## Crystals that contain indium: formation energy, density and mean nearest-neighbour distance

I computed formation energy, density and mean nearest-neighbour distance for 10 crystals that contain indium with PBEsol, using the unnamed plane-wave code. The results are in the table.

```
crystal        structure  formation energy (eV/atom)  density (g/cm³)  mean nearest-neighbour distance (Å)
AlIn2P3             Imm2                       -0.33              4.1                               2.4239
YSc3InN5            Imm2                       -1.53              5.6                               2.2515
In2Cu             I4/mcm                       -0.02              8.5                               2.7497
Al2GaIn2Sb4As         C2                       -0.12              5.1                               2.6435
InPt7              Fm-3m                       -0.18             19.9                               2.7960
In4NiCu           P4/mmm                       -0.10              8.2                               2.6628
Ga2In2Bi2SbAs        R3m                        0.03              6.4                               2.6950
Ga3InSb2P2            Cm                       -0.19              5.1                               2.4564
AlGa3In2SbAs5         Cm                       -0.21              5.2                               2.5074
In3As2P             Pmm2                       -0.19              5.3                               2.5871
```

The formation energy is highest for Ga2In2Bi2SbAs, with 0.03 eV/atom, and lowest for YSc3InN5, with -1.53 eV/atom. Crystals with a larger mean nearest-neighbour distance mostly have a higher formation energy too. InPt7 and In4NiCu go against this. InPt7 has the larger mean nearest-neighbour distance (2.7960 Å against 2.6628 Å), yet its formation energy is lower: -0.18 eV/atom against -0.10 eV/atom.